### Calculated volume per atom and formation energy for crystals that contain oxygen

For 11 crystals that contain oxygen, the volume per atom and formation energy were computed at the N12 level with VASP. The table gives the results.

```
crystal             volume per atom (Å³)  formation energy (eV/atom)
Pb2SO (Pmma)                       21.29                       −0.53
SrO (P6_3/mmc)                     19.88                       −2.56
SrO (rock salt)                    16.84                       −2.62
BaCu3O4 (Cmmm)                     14.82                       −1.05
As2SeO2 (I4/mmm)                   13.77                       −0.48
Rb2KTaNb2O9 (P3m1)                 13.11                       −2.49
Ca3V2O8 (C2/m)                     12.85                       −2.75
ZrO2 (rutile)                      12.56                       −3.38
ZrO2 (Pbcn)                        12.18                       −3.40
MgHfO3 (R3c)                       11.00                       −3.17
Zr2SiGeO8 (I-4)                     9.95                       −2.86
```

The formation energy is highest for As2SeO2 at −0.48 eV/atom and lowest for ZrO2 (Pbcn) at −3.40 eV/atom. Crystals with a higher formation energy mostly have a larger volume per atom as well.

As2SeO2 and SrO (P6_3/mmc) go against this tendency. As2SeO2 has the higher formation energy (−0.48 eV/atom against −2.56 eV/atom), yet its volume per atom, 13.77 Å³, is smaller than that of SrO (P6_3/mmc), 19.88 Å³. Crystals that contain zirconium (3 in the table) reach a mean formation energy of −3.21 eV/atom, compared with −1.96 eV/atom for the rest.